Work function and surface energy of films that contain copper

The work function and surface energy shown below were computed for 10 films that contain copper using PBEsol in GPAW.

\begin{tabular}{lrrrr}
\hline
crystal & crystal structure & film & work function (eV) & surface energy (J/m²) \\
\hline
Cu2As(100) & P4/nmm & 9.4 Å & 4.9 & 0.979 \\
CeCuSb2(100) & P4/nmm & 4.3 Å & 3.9 & 0.950 \\
YCu2(100) & Imma & 8.5 Å & 3.7 & 1.495 \\
NiCu6(001) & C2/m & 15.0 Å & 4.6 & 1.930 \\
TaCu(11-20) & R-3m & 9.7 Å & 3.8 & 2.146 \\
Cu2GeSe3(100) & Imm2 & 8.0 Å & 5.1 & 0.356 \\
Cu5Pt(10-10) & P-3m1 & 9.1 Å & 4.8 & 1.832 \\
TiCu(100) & P4/nmm & 6.2 Å & 3.7 & 2.284 \\
Al3Cu2Ir(010) & Cmmm & 6.3 Å & 4.8 & 1.389 \\
CuS2(001) & Pa-3 & 5.7 Å & 5.3 & 0.327 \\
\hline
\end{tabular}

In most cases, a crystal with a larger work function than another has a lower surface energy. Among the departures from this tendency is Cu5Pt(10-10). Its work function of 4.8 eV exceeds the 3.9 eV of CeCuSb2(100), whereas its surface energy (1.832 J/m²) is higher than the 0.950 J/m² found for CeCuSb2(100). At one end of the range stands TiCu(100), with a surface energy of 2.284 J/m², and at the other CuS2(001), with 0.327 J/m².